# Band gap and volume per atom across crystals that contain bismuth

We ran HSE06 calculations in the unnamed code on 12 crystals that contain bismuth, and what you see in the table are the resulting band gap and volume per atom. You get the mean atomic mass straight from the formula, so it isn't a calculated result.

```
crystal           structure  band gap (eV)  volume per atom (Å³)  mean atomic mass (u)
CdBiO3                   R3           1.90                14.393                 73.88
Na2BiSbO4                C2           2.21                15.832                 55.09
Cd2BiSbO6                R3           2.87                13.697                 65.16
In6Bi2Sb3P               Cm           0.00                34.392                125.26
Bi2SeO2              I4/mmm           1.13                18.388                105.79
Li9BiSb2               Immm           1.04                17.684                 42.91
GaBi            zinc blende           0.00                32.064                139.35
Ga2BiSb               P-4m2           0.00                30.445                117.55
Ga4Bi3Sb              P-43m           0.00                31.238                128.45
GaBi              rock salt           0.00                26.012                139.35
GdBi2ClO4            P4/mmm           2.36                17.008                 84.33
Sr2MgCd3Bi2Sb2           Cm           0.58                31.541                119.83
```

A crystal with a larger band gap here usually has a smaller volume per atom, though it isn't a strict rule. Against the trend, Sr2MgCd3Bi2Sb2 has a larger band gap than GaBi (rock salt), 0.58 eV against 0.00 eV, and a volume per atom that is larger, 31.541 Å³ against 26.012 Å³. Take the 5 crystals that contain oxygen. Their mean band gap is 2.09 eV. For the remaining crystals it's 0.23 eV.